Calculated static permittivity, electronic permittivity and elastic constant C44 for crystals of space group I-42d

Listed below are 6 crystals of space group I-42d with their static permittivity, electronic permittivity and elastic constant C44, all calculated in the unnamed plane-wave code with r2SCAN.

```
crystal  static relative permittivity  electronic relative permittivity  C44 (GPa)
SiO2                              3.8                               2.2         23
AlCuSe2                           8.9                               7.0         43
MgSiAs2                          10.8                               8.7         48
ZnSiP2                           11.2                               9.5         78
ZnSiAs2                          12.6                              11.0         63
Si2PbN4                          15.3                               6.6        133
```

The elastic constant C44 and the static permittivity mostly rise together across the table. ZnSiP2 runs against this: its elastic constant C44 is higher than that of ZnSiAs2 (78 GPa against 63 GPa), yet its static permittivity is lower (11.2 against 12.6).